### Calculated minimum direct gaps for crystals of space group P3m1 that contain sulfur

The following table gives the minimum direct gaps for 14 crystals of space group P3m1 that contain sulfur. These values come from r2SCAN calculations carried out in GPAW 26.7.0. No calculation enters the mean atomic mass, which is fixed by the chemical formula.

<table>
<tr><th>crystal</th><th>mean atomic mass (u)</th><th>minimum direct gap (eV)</th></tr>
<tr><td>Zn3BeS4</td><td>41.67</td><td>3.2</td></tr>
<tr><td>Mg6TeSe3S2</td><td>47.87</td><td>2.0</td></tr>
<tr><td>Zn4CdS5</td><td>53.42</td><td>1.9</td></tr>
<tr><td>ZnCd3S4</td><td>66.36</td><td>1.6</td></tr>
<tr><td>Zn3Cd2HgS6</td><td>67.83</td><td>1.3</td></tr>
<tr><td>Zn6TeSe3S2</td><td>68.41</td><td>0.8</td></tr>
<tr><td>ZnSn3S4</td><td>68.72</td><td>1.6</td></tr>
<tr><td>Cd3HgS4</td><td>83.26</td><td>1.0</td></tr>
<tr><td>Cd6TeSeS4</td><td>84.11</td><td>0.3</td></tr>
<tr><td>Zn2CdHg3S6</td><td>86.44</td><td>0.7</td></tr>
<tr><td>Cd3Se2S</td><td>87.87</td><td>1.1</td></tr>
<tr><td>Cd6TeSe3S2</td><td>91.92</td><td>0.3</td></tr>
<tr><td>Zn3Cd3Te5S</td><td>100.29</td><td>0.9</td></tr>
<tr><td>Zn3Hg3Te5S</td><td>122.33</td><td>0.1</td></tr>
</table>

The mean atomic mass mostly decreases as the minimum direct gap increases. The trend does not hold for Zn3Cd3Te5S and Cd6TeSeS4. Although the minimum direct gap of Zn3Cd3Te5S is larger (0.9 eV compared with 0.3 eV), its mean atomic mass is higher, at 100.29 u against 84.11 u. For the 6 crystals that contain tellurium, the mean minimum direct gap is 0.7 eV. The remaining crystals average 1.6 eV.